Volume per atom and formation energy of crystals of four elements

The volume per atom and formation energy of 15 crystals of four elements were calculated with PBE in VASP and are listed below.

```
crystal       structure  volume per atom (Å³)  formation energy (eV/atom)
Sr2RuSnO6        P4/mmm                 13.22                       -1.95
Zr2HfNb2N5           Cm                 11.52                       -1.48
Sr2Ag2SbAs        P-6m2                 27.39                       -0.76
CaLiAlAu          F-43m                 18.93                       -0.40
CaLi4CdSn2         R-3m                 20.55                       -0.40
MgRu6As2P2         Amm2                 14.54                       -0.39
ErCo6Ni6B6         R-3m                  9.88                       -0.38
ZrHf2MoSi4         Pmmm                 16.93                       -0.35
HfMn6Si2Ge4      P6/mmm                 13.69                       -0.34
GaIn3Te2Se2        F222                 30.43                       -0.32
Re3MoSb2S4           Pm                 18.87                       -0.23
DyFe6Ge2Sn4      P6/mmm                 16.32                       -0.18
AlGaIn6N8            Pm                 14.74                       -0.11
MnBeFeNi             P1                 10.43                       -0.01
Sr3Cd4Co3Cu5     P6_3mc                 19.78                        0.06
```

Formation energy and volume per atom appear unrelated in these data. Formation energy: maximum 0.06 eV/atom (Sr3Cd4Co3Cu5), minimum -1.95 eV/atom (Sr2RuSnO6). Average formation energy of the 3 crystals that contain strontium: -0.88 eV/atom. Of the others: -0.38 eV/atom.